The table lists minimum direct gap, ionisation energy and electron affinity for 17 single layers that contain bromine, all calculated with HSE06 in VASP. Before these calculations, the structures had been relaxed with PBEsol.

```
crystal  minimum direct gap (eV)  ionisation energy (eV)  electron affinity (eV)
Ge2BrN                       1.6                     5.3                    4.03
Pb2BrN                       1.6                     6.1                    4.58
AgSbBr4                      2.4                     6.8                    4.37
GaSBr                        2.5                     6.9                    4.49
SnBr2                        3.5                     6.9                    3.96
LiSbBr4                      2.9                     7.1                    4.33
AgBr                         3.1                     7.2                    4.14
SbBrO                        3.8                     7.3                    4.68
BiSbBr6                      3.4                     7.3                    3.98
CdPbBr4                      4.6                     7.3                    3.31
LiBiBr4                      3.6                     7.6                    4.26
HgBr2                        3.3                     7.8                    4.44
CdGeBr6                      2.7                     7.8                    5.06
ZnCdBr4                      4.8                     7.9                    3.12
CdBr2                        4.6                     8.0                    3.37
YBrO                         6.1                     8.1                    2.00
LiBr                         6.6                     8.2                    1.64
```

In electron affinity, the table spanned 1.64 eV (LiBr) to 5.06 eV (CdGeBr6). A tendency showed between electron affinity and minimum direct gap: as one rose, the other mostly fell. The comparison of SbBrO with Ge2BrN ran the other way. With 4.68 eV against 4.03 eV, SbBrO had the larger electron affinity, yet its minimum direct gap of 3.8 eV was larger than the 1.6 eV of Ge2BrN.